I ran PBEsol calculations in CP2K 2026.2 for 10 crystals that contain cadmium, and the table gives the resulting effective electron mass, elastic constant C12 and Poisson's ratio. The mean atomic mass was not a result of the calculations but followed from the formula.

| crystal | structure | electron mass (mₑ) | C12 (GPa) | Poisson's ratio | mean atomic mass (u) |
|---|---|---|---|---|---|
| CdTe | wurtzite | 0.05 | 34.6 | 0.35 | 120.00 |
| ZnCd4Te5 | R3m | 0.05 | 32.5 | 0.34 | 115.30 |
| RbCdBr3 | cubic perovskite | 0.13 | 15.1 | 0.30 | 87.52 |
| AlCd2AgSe4 | I-42m | 0.07 | 48.9 | 0.36 | 84.44 |
| HfCdN2 | P3m1 | 0.22 | 109.1 | 0.34 | 79.73 |
| CdS | wurtzite | 0.11 | 52.6 | 0.37 | 72.23 |
| LiAlCd2Se4 | I-42m | 0.15 | 34.6 | 0.34 | 71.83 |
| CdSnO3 | R-3 | 0.14 | 122.4 | 0.35 | 55.82 |
| CdCuAgSiS4 | I-4 | 0.15 | 70.3 | 0.36 | 55.02 |
| BaCdF4 | R-3m | 0.51 | 75.3 | 0.41 | 54.29 |

There was a general tendency for a larger effective electron mass to go with a lower mean atomic mass. HfCdN2 and CdSnO3 did not fit this. The effective electron mass of HfCdN2 was larger (0.22 mₑ against 0.14 mₑ), but its mean atomic mass was higher, 79.73 u against 55.82 u.